The table holds calculated minimum optical phonon frequency and elastic constant C12. It covers 8 crystals that contain cadmium. The method is PBEsol, and the program is the unnamed code.

<table>
<tr><th>crystal</th><th>structure</th><th>min. optical phonon at Γ (cm⁻¹)</th><th>C12 (GPa)</th></tr>
<tr><td>CdSnO3</td><td>R3c</td><td>93.4</td><td>144.45</td></tr>
<tr><td>Mg2Zn2CdS5</td><td>R3m</td><td>37.8</td><td>51.36</td></tr>
<tr><td>Cd3HgTe2Se2</td><td>P3m1</td><td>19.8</td><td>38.97</td></tr>
<tr><td>Cd5S4O</td><td>I-4m2</td><td>37.3</td><td>48.41</td></tr>
<tr><td>MgZn2Cd3O6</td><td>P31m</td><td>68.9</td><td>89.52</td></tr>
<tr><td>In2CdSiO6</td><td>R-3</td><td>96.3</td><td>144.17</td></tr>
<tr><td>ScInCdO4</td><td>R3m</td><td>56.3</td><td>138.99</td></tr>
<tr><td>CdSnAsP</td><td>R3m</td><td>45.0</td><td>51.04</td></tr>
</table>

The minimum optical phonon frequency ranges from 19.8 cm⁻¹ for Cd3HgTe2Se2 to 96.3 cm⁻¹ for In2CdSiO6. The elastic constants C12 mostly follow the minimum optical phonon frequencies. A crystal with a higher minimum optical phonon frequency usually has a higher elastic constant C12.

MgZn2Cd3O6 and ScInCdO4 run against this tendency. The minimum optical phonon frequency of MgZn2Cd3O6 is higher, at 68.9 cm⁻¹ against 56.3 cm⁻¹. Yet its elastic constant C12 is lower, at 89.52 GPa against 138.99 GPa. The mean minimum optical phonon frequency is 70.4 cm⁻¹ for the 5 crystals that contain oxygen. For the remaining crystals it is 34.2 cm⁻¹. These calculations do not show whether each crystal can be made. Some of them exist only on paper.